**Calculated minimum direct gaps of crystals of space group P3m1**

For 10 crystals of space group P3m1, the minimum direct gaps given below were calculated with PBE0, using PySCF. The structures used here had been relaxed previously with a separate method, PBEsol. The mean atomic mass is determined by the formula and requires no calculation.

| crystal | mean atomic mass (u) | minimum direct gap (eV) |
|---|---|---|
| Zn2CdHgSe4 | 95.0 | 1.540 |
| ZnGeN2 | 41.5 | 1.049 |
| Si2Sn | 58.3 | 1.376 |
| In3As2P | 87.5 | 1.075 |
| GaBP2 | 35.6 | 2.557 |
| AlB2SbP2 | 38.7 | 2.136 |
| ZnSiN2 | 30.4 | 2.927 |
| ScB3N4 | 16.7 | 3.856 |
| AlGa2As3 | 65.2 | 2.125 |
| GaBN2 | 27.1 | 5.495 |

The minimum direct gap is largest for GaBN2, at 5.495 eV, and smallest for ZnGeN2, at 1.049 eV. A larger minimum direct gap tends to accompany a lower mean atomic mass, though not in every case. Zn2CdHgSe4 and ZnGeN2 are one exception. Zn2CdHgSe4 has the larger minimum direct gap of the two, 1.540 eV compared with 1.049 eV, while its mean atomic mass, 95.0 u, is higher than that of ZnGeN2, 41.5 u. The mean minimum direct gap is 3.511 eV for the 4 crystals that contain boron and 1.682 eV for the rest.